### Table of band gap, electron affinity and ionisation energy for films with (100) faces

This table lists band gap, electron affinity and ionisation energy for 8 films with (100) faces. All values were calculated with HSE06@PBE in GPAW. The input structures had been relaxed with PBEsol.

```
crystal            crystal structure                    film  band gap (eV)  electron affinity (eV)  ionisation energy (eV)
SiO2(100)                     rutile                  14.7 Å           6.68                     3.3                     9.9
LaNbSi2O8(100)                 I-4m2                  10.3 Å           4.40                     3.7                     8.1
LiZnPS4(100)                     I-4                   8.6 Å           3.85                     3.2                     7.0
Al2Ga2P2NCl3(100)                  –  10 Å, N at the surface           3.03                     4.0                     7.0
GeSnO4(100)                     Cmmm                   9.7 Å           2.13                     7.0                     9.1
Cd3Te2Se(100)                  I-4m2                   6.8 Å           2.07                     3.6                     5.7
Pb5Te2Se3(100)                  C2/m                  12.7 Å           1.36                     3.7                     5.1
Al3Sb2P(100)                    Imm2                  10.5 Å           1.24                     4.2                     5.5
```

Where the ionisation energy is higher, the band gap is usually larger too. GeSnO4(100) and LiZnPS4(100) are one exception to this. The ionisation energy of GeSnO4(100) is higher (9.1 eV against 7.0 eV). Its band gap is smaller (2.13 eV against 3.85 eV). The band gap ranges from 1.24 eV for Al3Sb2P(100) to 6.68 eV for SiO2(100). The mean band gap is 4.40 eV for the 3 crystals that contain oxygen. For the remaining crystals it is 2.31 eV.